The table lists mean nearest-neighbour distance and work function for 10 films with (11-20) faces, calculated with r2SCAN in VASP.

| crystal | crystal structure | film | mean nearest-neighbour distance (Å) | work function (eV) |
|---|---|---|---|---|
| AlP(11-20) | NiAs type | 5.4 Å | 2.379 | 5.68 |
| Cu2AsCl(11-20) | P3m1 | 10.0 Å | 2.284 | 5.31 |
| NiS(11-20) | NiAs type | 3.4 Å | 2.211 | 5.06 |
| Cd2SeS(11-20) | R-3m | 5.9 Å | 2.713 | 5.03 |
| PdSe(11-20) | NiAs type | 3.8 Å | 2.482 | 4.80 |
| In3Pd2(11-20) | P-3m1 | 6.8 Å | 2.736 | 4.38 |
| NiCuSb2(11-20) | P-3m1 | 4.0 Å | 2.467 | 4.37 |
| ZrTi2(11-20) | P-6m2 | 4.7 Å | 2.757 | 3.45 |
| Lu(11-20) | hcp | 6.9 Å | 3.316 | 3.09 |
| Ba2N(11-20) | R-3m | 11.8 Å | 2.542 | 2.10 |

In this table, a larger work function usually comes with a smaller mean nearest-neighbour distance. An exception: Cd2SeS(11-20) has a larger work function than NiCuSb2(11-20) (5.03 eV against 4.37 eV), yet its mean nearest-neighbour distance is larger (2.713 Å against 2.467 Å). AlP(11-20) is another exception: its work function is larger than that of NiS(11-20) (5.68 eV against 5.06 eV), yet its mean nearest-neighbour distance, 2.379 Å, is larger than the 2.211 Å of NiS(11-20). No crystal in the table exceeds AlP(11-20) in work function (5.68 eV), and none falls below Ba2N(11-20) (2.10 eV).